Here 11 crystals that contain cobalt are compared by their density, maximum atomic spin moment and degree of spin polarisation near the Fermi level, each value calculated with r2SCAN as implemented in VASP.

\begin{tabular}{lrrr}
\hline
crystal & density (g/cm³) & max. spin moment of an atom (μB) & degree of spin polarisation (\%) \\
\hline
Co6NiIr (P-6m2) & 11.163 & 1.881 & 58.2 \\
CoAu3Sn4 (P2/m) & 11.014 & 0.847 & 13.4 \\
CoRh (CsCl type) & 10.366 & 2.279 & 75.2 \\
Co5Ni4 (I4/mmm) & 9.213 & 1.917 & 71.1 \\
MnCoNiPd (Pmm2) & 8.995 & 3.850 & 42.9 \\
Fe2Co2Ni (R3m) & 8.561 & 2.824 & 66.3 \\
LaCo5 (P6/mmm) & 8.205 & 1.776 & 76.9 \\
CdCoO2 (P4/nmm) & 7.364 & 2.667 & 96.6 \\
MnCo2Se4 (C2/m) & 6.405 & 4.129 & 97.7 \\
ZrCoF6 (Fm-3m) & 3.369 & 2.773 & 100.0 \\
RbCoCl3 (P6\_3/mmc) & 3.304 & 2.588 & 100.0 \\
\hline
\end{tabular}

If the rows are compared pairwise, the one with the higher degree of spin polarisation near the Fermi level usually has the lower density. Against the tendency, CoRh combines a higher degree of spin polarisation near the Fermi level than MnCoNiPd (75.2 % against 42.9 %) with a density that is higher (10.366 g/cm³ against 8.995 g/cm³). Reading down the column, Co6NiIr has the highest density, 11.163 g/cm³, and RbCoCl3 the lowest, 3.304 g/cm³. Averaged over the 4 crystals that contain nickel, the density comes to 9.483 g/cm³, compared with 7.147 g/cm³ for the rest.